**Density and mean nearest-neighbour distance in a set of crystals that contain bismuth**

Listed below are 9 crystals that contain bismuth together with their density and mean nearest-neighbour distance, each obtained from a MACE-MPA-0+D3(BJ) calculation in MACE.

| crystal | density (g/cm³) | mean nearest-neighbour distance (Å) |
|---|---|---|
| BaNaZrBiO6 (P4/nmm) | 6.212 | 2.25 |
| ScBiSb2Te6 (Pm) | 6.642 | 2.95 |
| Bi4TeSe2S3 (P2/m) | 7.220 | 2.83 |
| Sr2TaBiO6 (I4/m) | 7.328 | 2.15 |
| In2Ag3BiO6 (C2/m) | 7.396 | 2.14 |
| Bi2SeO5 (Aem2) | 7.418 | 1.97 |
| Bi4TeSe4O (Cm) | 7.462 | 2.74 |
| BiSbO4 (Cmmm) | 7.548 | 2.06 |
| BiFeO3 (R3c) | 8.142 | 2.06 |

The mean nearest-neighbour distance and the density broadly move in opposite directions: entries whose mean nearest-neighbour distance is larger mostly have a density that is lower. An exception is Bi4TeSe2S3 compared with BaNaZrBiO6: although the mean nearest-neighbour distance of Bi4TeSe2S3 is larger (2.83 Å against 2.25 Å), its density is higher (7.220 g/cm³ against 6.212 g/cm³). At 8.142 g/cm³, the density of BiFeO3 exceeds that of every other entry, and at 6.212 g/cm³, the density of BaNaZrBiO6 is below all the rest.